# Comparing ionisation energy and band gap among films with (110) faces

Using VASP 6.6.1 with SCAN, the ionisation energy and band gap were calculated for 7 films with (110) faces, and the results are gathered in the table. We used crystal structures relaxed earlier with PBEsol.

| crystal | crystal structure | film | ionisation energy (eV) | band gap (eV) |
|---|---|---|---|---|
| SiGeO4(110) | I4_1md | 4.3 Å | 9.105 | 3.7 |
| SnO2(110) | rutile | 16.8 Å | 7.710 | 1.0 |
| ZnBeO2(110) | I-42d | 9.0 Å | 6.630 | 3.2 |
| Al3Sb2P(110) | Cmc2_1 | 12.5 Å | 5.362 | 1.5 |
| AlN(110) | rock salt | 5.7 Å | 4.795 | 1.1 |
| In5Sb2As3(110) | – | 11 Å, Sb at the surface | 4.583 | 0.5 |
| Mg2Si(110) | antifluorite | 4.5 Å | 3.866 | 0.7 |

There is a general trend for the ionisation energy to be higher where the band gap is larger. Still, there are departures from the trend, such as Al3Sb2P(110) and SnO2(110). Here Al3Sb2P(110) has the larger band gap, at 1.5 eV against 1.0 eV, while its ionisation energy is lower, at 5.362 eV against 7.710 eV. Taken as a group, the 3 crystals that contain oxygen show a mean ionisation energy of 7.815 eV. For the remaining crystals the mean is 4.652 eV. Among these crystals, SiGeO4(110) has the highest ionisation energy at 9.105 eV, while Mg2Si(110) has the lowest at 3.866 eV.